## Comparison of crystals that contain selenium by formation energy, band gap and effective hole mass

The formation energy, band gap and effective hole mass of 11 crystals that contain selenium follow, all computed in VASP 6.6.1 with PBE+D3(BJ).

```
crystal	formation energy (eV/atom)	band gap (eV)	hole mass (mₑ)
W2SeS3 (P2/m)	-0.847	0.815	0.693
Al7GaTe4Se4 (R3m)	-0.431	0.587	0.312
W3MoSe2S6 (Imm2)	-0.862	0.812	0.724
W3MoSe2S6 (P3m1)	-0.857	0.708	0.722
HfSn3Se6S2 (P3m1)	-0.662	0.563	0.536
Bi3SbTe3Se2S (Cm)	-0.259	0.340	0.131
In6TeSe3S2 (Cm)	-0.475	0.474	0.166
MoTeSe (Cm)	-0.455	0.514	1.456
MoTeSe (Pmma)	-0.463	0.623	1.541
Al8Te3Se3S2 (P3m1)	-0.530	0.688	0.321
Mo5Te3Se7 (Cm)	-0.540	0.664	1.040
```

As a rule, where the band gap is larger, the formation energy is lower. Compare Al7GaTe4Se4 with In6TeSe3S2: the band gap of Al7GaTe4Se4 is larger at 0.587 eV (against 0.474 eV), but its formation energy of −0.431 eV/atom is higher than the −0.475 eV/atom of In6TeSe3S2. Of the crystals listed, 3 contain tungsten. Their mean band gap is 0.778 eV, that of the others 0.557 eV. The band gap is largest for W2SeS3, at 0.815 eV, and smallest for Bi3SbTe3Se2S, at 0.340 eV.